The table lists band gap and formation energy for 6 crystals that contain scandium, calculated with PBEsol in ABINIT 10.8.3. The mean atomic mass depends only on the formula of a crystal and is therefore not part of the calculated results.

```
crystal        structure  mean atomic mass (u)  band gap (eV)  formation energy (eV/atom)
Sc2Ti2O7            C2/m                 27.06           3.72                      -3.371
Sc2Al4GaInO12         P1                 28.72           3.55                      -2.852
ScTaGeO            P-6m2                 78.63           0.00                      -1.170
ScGaN2              P2/m                 35.67           1.22                      -1.111
Sc2AlGaIn2N6          Cm                 41.69           1.83                      -0.917
Sc2Si           P6_3/mmc                 39.33           0.00                      -0.635
```

In most pairs of crystals, the one with the higher formation energy has the smaller band gap. The comparison of Sc2AlGaIn2N6 with ScTaGeO runs against the tendency: the formation energy of Sc2AlGaIn2N6 is higher (-0.917 eV/atom against -1.170 eV/atom), whereas its band gap is larger (1.83 eV against 0.00 eV). The 3 crystals that contain oxygen have a mean formation energy of -2.464 eV/atom, compared with -0.888 eV/atom for the others. Among these crystals, Sc2Si has the highest formation energy, -0.635 eV/atom, and Sc2Ti2O7 has the lowest, -3.371 eV/atom.